This entry gives the calculated bulk modulus, Young's modulus and elastic constant C44 for 8 crystals of three elements, obtained with GFN1-xTB in tblite.

```
crystal          bulk modulus (GPa)  Young's modulus (GPa)  C44 (GPa)
V3WC4 (P-3m1)                194.99                 292.18       96.7
B4P3N (R3m)                  192.30                 324.23      132.7
Ge4PbC3 (P3m1)               101.63                 111.56       33.0
Si2GeSn (P31m)                77.14                  84.28       24.9
ZnPb3Se4 (R-3m)               75.95                  50.33       20.3
Al8As5P3 (R3m)                68.26                  81.78       26.9
AlIn3P4 (P3m1)                67.93                  70.95       21.1
Si3Ge2Sn5 (R3m)               59.93                  54.39       18.2
```

In most pairs of crystals, the one with the higher elastic constant C44 also has the higher bulk modulus. Compared with V3WC4, B4P3N has a higher elastic constant C44 (132.7 GPa against 96.7 GPa) and still a bulk modulus that is lower (192.30 GPa against 194.99 GPa). No crystal here exceeds V3WC4 in bulk modulus (194.99 GPa), and none falls below Si3Ge2Sn5 (59.93 GPa).